A computational survey of band gap, lattice parameter a, formation energy and density in crystals of space group P-3m1 that contain oxygen

This table lists 9 crystals of space group P-3m1 that contain oxygen together with their band gap, lattice parameter a, formation energy and density, each computed with LDA as implemented in CP2K.

```
crystal    band gap (eV)  a (Å)  formation energy (eV/atom)  density (g/cm³)
Zr2TiO6            1.937   3.51                       -3.58             6.02
Ge2Sb2O5           0.000   3.42                       -0.86             6.16
Al2SnPbO6          0.000   3.32                       -2.17             6.79
In2Ge2O5           0.145   3.31                       -1.24             6.47
ScAl2InO6          2.973   3.22                       -3.10             4.97
Sc2Ge2O5           0.880   3.20                       -2.41             4.70
ScAlCu2O4          1.909   2.99                       -2.42             4.99
Al2SiPbO6          0.000   2.96                       -2.33             5.88
AlGaIn2O4          0.000   2.92                       -2.06             6.80
```

- Comparison of the lattice parameter a with the band gap reveals no consistent trend across these crystals.
- Across the table, the lattice parameter a spans from 2.92 Å in AlGaIn2O4 up to 3.51 Å in Zr2TiO6.
- Averaged over the 5 crystals that contain aluminium, the lattice parameter a is 3.08 Å. For the other crystals the mean is 3.36 Å.

LDA is known to underestimate volumes slightly, which results in densities marginally above experimental values.